We calculated the minimum direct gaps of 8 crystals that contain nitrogen. The method was HSE06. The calculations ran in PySCF 2.15.1. These calculations start from structures relaxed with PBEsol. Note the difference between the columns. The mean atomic mass follows from the formula, not from the calculations.

\begin{tabular}{lrrr}
\hline
crystal & structure & mean atomic mass (u) & minimum direct gap (eV) \\
\hline
AlIn2N3 & P3m1 & 50 & 1.30 \\
ZnGe2SnN4 & Cm & 48 & 1.57 \\
AlGaIn2N4 & Pm & 48 & 1.97 \\
InAlN2 & Pmn2\_1 & 42 & 2.15 \\
InAlN2 & P-4m2 & 42 & 2.27 \\
YScInN3 & P3m1 & 48 & 3.12 \\
YAlN2 & P3m1 & 36 & 3.75 \\
ZrNF & half-Heusler & 41 & 5.27 \\
\hline
\end{tabular}

The largest minimum direct gap in the table belongs to ZrNF, at 5.27 eV. The smallest belongs to AlIn2N3, at 1.30 eV. The mean atomic mass and the minimum direct gap tend to move in opposite directions. There may be exceptions. An exception is YScInN3. Its mean atomic mass of 48 u is higher than the 42 u of InAlN2 (Pmn2_1). Its minimum direct gap of 3.12 eV is larger than the 2.15 eV of InAlN2 (Pmn2_1).